Calculations with PBEsol in VASP provide the effective hole mass, formation energy, minimum direct gap and effective electron mass of the 17 crystals that contain magnesium gathered in the table below.

```
crystal              hole mass (mₑ)  formation energy (eV/atom)  minimum direct gap (eV)  electron mass (mₑ)
CaMgC2N4 (C2/m)                1.06                       −0.81                     4.19               0.661
Mg2SnF6 (P-62m)                2.88                       −2.98                     4.08               0.592
MgS (zinc blende)              0.66                       −1.41                     3.33               0.252
Ba2MgO3 (P-3m1)                1.01                       −2.43                     2.29               0.562
SrMgSe2 (R-3m)                 0.34                       −1.62                     2.23               0.399
Mg2Hg2OF6 (Pmmn)               3.33                       −2.30                     1.94               0.557
Mg2Sn3O5 (Imm2)                0.70                       −1.76                     1.83               0.621
Mg5HgTe6 (Cm)                  0.33                       −0.70                     1.57               0.153
MgInS2I (P2/m)                 0.48                       −0.71                     1.33               0.178
MgZn5Te6 (R3)                  0.25                       −0.46                     1.29               0.102
MgSb2O6 (P4_2/mnm)             1.45                       −1.88                     1.22               0.263
Mg6Te5Se (P-3m1)               0.34                       −0.88                     1.07               0.220
Mg4HfTiS8 (P222_1)             0.71                       −1.42                     1.01               1.059
MgZn8CdSe10 (P3m1)             0.42                       −0.69                     0.93               0.098
MgZn3Hg2S6 (Cm)                0.38                       −0.68                     0.90               0.137
Mg4HfTiSe8 (P222_1)            0.49                       −1.16                     0.61               0.938
CaMg2BiAs (P3m1)               0.17                       −0.72                     0.55               0.082
```

The highest formation energy in the table belongs to MgZn5Te6 and the lowest to Mg2SnF6, the two values being −0.46 eV/atom and −2.98 eV/atom. Comparing the effective hole mass with the formation energy, one finds that a larger effective hole mass goes with a lower formation energy in most of the table. The tendency does not hold everywhere. Compared with SrMgSe2, CaMgC2N4 has the larger effective hole mass (1.06 mₑ against 0.34 mₑ) but a formation energy that is higher, −0.81 eV/atom against −1.62 eV/atom. A mean formation energy of −2.09 eV/atom is found for the 4 crystals that contain oxygen, and of −1.10 eV/atom for the rest.